**Computed substitution energy, gap between filled and empty levels and maximum atomic spin moment of point defects in crystals that contain zirconium**

The table lists the substitution energy, gap between filled and empty levels and maximum atomic spin moment of 6 point defects in crystals that contain zirconium, calculated with r2SCAN in VASP.

| crystal | crystal structure | defect | substitution energy (eV) | gap between filled and empty levels (eV) | max. spin moment of an atom (μB) |
|---|---|---|---|---|---|
| ZrGeO4 | P4/nbm | Bi-doped, cell of 24 atoms | 3.903 | 0.243 | 0.2 |
| ZrO2 | P4_2/nmc | Nb-doped, cell of 24 atoms | 3.316 | 0.290 | 0.8 |
| Zr2HfTiO8 | C222 | Y-doped, cell of 36 atoms | 2.737 | 0.693 | 0.5 |
| Zr3HfO8 | I-42m | Y-doped, cell of 48 atoms | 2.584 | 0.000 | 0.1 |
| ZrHfO4 | I4_1/a | Y-doped, cell of 24 atoms | 2.472 | 0.000 | 0.1 |
| ZrHfGe2O8 | I-4 | Al-doped, cell of 24 atoms | -1.342 | 0.000 | 0.1 |

The maximum atomic spin moment and the gap between filled and empty levels tend to rise together in this table. Take Nb-doped ZrO2 and Y-doped Zr2HfTiO8. The maximum atomic spin moment of Nb-doped ZrO2 is larger, 0.8 μB against 0.5 μB, but its gap between filled and empty levels, 0.290 eV, is smaller than that of Y-doped Zr2HfTiO8, 0.693 eV.

The energies listed apply to neutral defects, taking the pure elements as the source and sink of exchanged atoms.